# Crystals of three elements: volume per atom and bulk modulus

The table lists volume per atom and bulk modulus for 10 crystals of three elements. All values were calculated with MS2 in VASP.

```
crystal         structure  volume per atom (Å³)  bulk modulus (GPa)
CsPbCl3  cubic perovskite                36.382               24.80
CsSnCl3  cubic perovskite                34.257               23.99
Ca3GeAs             Pm-3m                32.756               34.05
CsCdCl3  cubic perovskite                29.212               34.24
CsGeCl3  cubic perovskite                29.182               24.32
ZrPtSn       half-Heusler                21.236              151.24
ZrPdSn       half-Heusler                21.078              132.50
ScIn3N4             Pm-3m                12.329              184.69
ScInN2             P4/mmm                12.080              195.07
Sc3InN4             Pm-3m                11.759              207.51
```

Crystals with a larger volume per atom mostly have a lower bulk modulus. Ca3GeAs and CsGeCl3 are an example of an exception. Although the volume per atom of Ca3GeAs is larger, at 32.756 Å³ against 29.182 Å³, its bulk modulus is higher, at 34.05 GPa against 24.32 GPa.

The highest bulk modulus in the table is that of Sc3InN4, 207.51 GPa. The lowest is that of CsSnCl3, 23.99 GPa. The mean bulk modulus is 195.76 GPa for the 3 crystals that contain indium and 60.73 GPa for all others. Going down the group in the series CsGeCl3 24.32 GPa, CsSnCl3 23.99 GPa, CsPbCl3 24.80 GPa, the bulk modulus goes up at some steps and down at others.